For 7 crystals of space group P4/mmm, the table gives the densities of states near the Fermi level as calculated with v2-sregTM in VASP. Before the calculations, each structure was relaxed with PBEsol. Mean atomic masses are taken from the formulas, not from the calculations.

| crystal | DOS within 0.2 eV of the Fermi level (states/eV per atom) | mean atomic mass (u) |
|---|---|---|
| CuAg | 0.282 | 86 |
| NiAg | 1.078 | 83 |
| Fe6PtGe | 0.758 | 75 |
| SrZnO2 | 0.087 | 46 |
| SrCuO2 | 0.180 | 46 |
| SrNiO2 | 0.513 | 45 |
| SrCrO2 | 0.637 | 43 |

Of all entries, NiAg has the highest density of states near the Fermi level and SrZnO2 the lowest density of states near the Fermi level, with 1.078 states/eV per atom and 0.087 states/eV per atom. In this set, the mean atomic mass does not follow the density of states near the Fermi level in any clear way. Averaged over the 4 crystals that contain oxygen, the density of states near the Fermi level is 0.354 states/eV per atom. The remaining crystals average 0.706 states/eV per atom.